**Computed Fermi velocity and degree of spin polarisation near the Fermi level: crystals that contain aluminium**

Below are Fermi velocity and degree of spin polarisation near the Fermi level of 9 crystals that contain aluminium. All values were calculated with PBEsol in Quantum ESPRESSO.

| crystal | mean Fermi velocity (×10⁵ m/s) | degree of spin polarisation (%) |
|---|---|---|
| VAlFeCo (F-43m) | 1.66 | 76.01 |
| MnAlSbS (R3m) | 1.80 | 67.31 |
| AlCo2Ag (Heusler) | 2.13 | 64.92 |
| AlCo2Ir (Immm) | 2.43 | 58.53 |
| AlFe3 (Fm-3m) | 2.56 | 44.66 |
| AlCoAg2 (P3m1) | 3.75 | 43.49 |
| Al2FeIr (Heusler) | 3.98 | 29.53 |
| Al3Co (P-6m2) | 3.98 | 12.44 |
| MnAl2Co (P4/mmm) | 3.64 | 2.74 |

The highest degree of spin polarisation near the Fermi level belongs to VAlFeCo (76.01 %), the lowest to MnAl2Co (2.74 %). The Fermi velocity and the degree of spin polarisation near the Fermi level tend to move in opposite directions: a higher Fermi velocity mostly comes with a lower degree of spin polarisation near the Fermi level. The trend fails for Al2FeIr against MnAl2Co. Fermi velocity: 3.98 ×10⁵ m/s and 3.64 ×10⁵ m/s. Degree of spin polarisation near the Fermi level: 29.53 % and 2.74 %. So Al2FeIr has the higher Fermi velocity, yet its degree of spin polarisation near the Fermi level is higher.